The table lists the band gap, mean nearest-neighbour distance and density of 16 crystals that contain oxygen, all calculated with SOGGA in VASP 6.6.1.

| crystal | band gap (eV) | mean nearest-neighbour distance (Å) | density (g/cm³) |
|---|---|---|---|
| CdO (rock salt) | 0.000 | 2.35 | 8.2 |
| Cu2O (Pn-3m) | 0.537 | 1.83 | 6.3 |
| CaTiO3 (cubic perovskite) | 1.857 | 2.08 | 4.0 |
| WSO2 (P4/mmm) | 0.000 | 2.01 | 6.1 |
| WO2 (rutile) | 0.000 | 1.97 | 10.9 |
| Pt3O4 (Pm-3n) | 0.000 | 1.97 | 12.5 |
| SnO2 (rutile) | 0.926 | 2.06 | 6.9 |
| Ba2LuRuO6 (Fm-3m) | 0.000 | 2.16 | 7.8 |
| SeO3 (R-3c) | 0.797 | 1.82 | 5.5 |
| GeO2 (rutile) | 1.647 | 1.88 | 6.2 |
| WO3 (ReO3 type) | 0.547 | 1.90 | 7.0 |
| CdHgO2 (P4/nmm) | 0.000 | 2.35 | 10.6 |
| WSiO4 (I4_1md) | 0.262 | 1.79 | 8.1 |
| CoO (rock salt) | 0.000 | 2.07 | 7.0 |
| YTaO4 (P2/c) | 3.971 | 1.98 | 7.7 |
| SiO2 (rutile) | 5.339 | 1.77 | 4.2 |

The density and the band gap largely run against each other: a higher density usually comes with a smaller band gap. Not every pair fits, however. Compared with WSO2, YTaO4 has the higher density, 7.7 g/cm³ against 6.1 g/cm³, and still its band gap of 3.971 eV is larger than the 0.000 eV of WSO2.

Another counterexample follows from comparing WSiO4 with CoO. Although the density of WSiO4 is higher (8.1 g/cm³ against 7.0 g/cm³), the band gap of WSiO4 is larger, with 0.262 eV compared with 0.000 eV for CoO. Along the series SiO2 5.339 eV, GeO2 1.647 eV, SnO2 0.926 eV, in which a single element moves down its group, the band gap falls at each step. For Ba2LuRuO6 and YTaO4, the densities nearly agree at 7.8 g/cm³ and 7.7 g/cm³, while the band gaps, 0.000 eV and 3.971 eV, are clearly apart.